**Crystals that contain zirconium: Fermi velocity and density**

Below are PBEsol results for 13 crystals that contain zirconium. The calculations were run in Quantum ESPRESSO 7.5 and give the Fermi velocity and density of each crystal.

| crystal | structure | mean Fermi velocity (×10⁵ m/s) | density (g/cm³) |
|---|---|---|---|
| ZrPd2 | I4/mmm | 4.1 | 10.059 |
| Zr2TiAl | P4/mmm | 3.4 | 5.539 |
| ZrNb3 | Cmmm | 3.6 | 8.309 |
| ZrHf | R-3m | 4.7 | 10.211 |
| ZrAlCu2 | Heusler | 7.2 | 6.941 |
| LaZrCoAu | Amm2 | 3.3 | 9.811 |
| LiZr | P4/nmm | 2.5 | 3.898 |
| ZrP2 | P6/mmm | 6.9 | 5.335 |
| Zr2CO | R-3m | 6.8 | 7.087 |
| ZrTe | zinc blende | 2.5 | 5.476 |
| ZrHfAlFe | F-43m | 1.9 | 8.971 |
| ZrSiGe2 | P3m1 | 2.1 | 4.426 |
| ZrVN2 | Imm2 | 2.0 | 6.833 |

Knowing the Fermi velocity of a crystal in this table does not help predict its density. The density of ZrHf is the highest in this set, at 10.211 g/cm³. At the other end, LiZr has a density of 3.898 g/cm³.